On the formation energy, Young's modulus and band gap of crystals of space group R-3m that contain bismuth

The formation energy, Young's modulus and band gap of 6 crystals of space group R-3m that contain bismuth were calculated with PBEsol by means of the unnamed code. The values are reported in the table below.

```
crystal   formation energy (eV/atom)  Young's modulus (GPa)  band gap (eV)
KBiO2                          -1.33                    101          0.859
RbBiO2                         -1.29                     98          0.760
CuBiO2                         -0.84                     54          0.407
MgSn2Bi2                       -0.04                     50          0.000
Bi4Se3                         -0.27                     53          0.000
AgSnBi                          0.06                     40          0.000
```

The Young's modulus ranges from 40 GPa for AgSnBi to 101 GPa for KBiO2. Arranged by the formation energy, the crystals appear in precisely the reverse of the order obtained by arranging them by the Young's modulus. A band gap calculated with PBEsol is usually smaller than the measured one.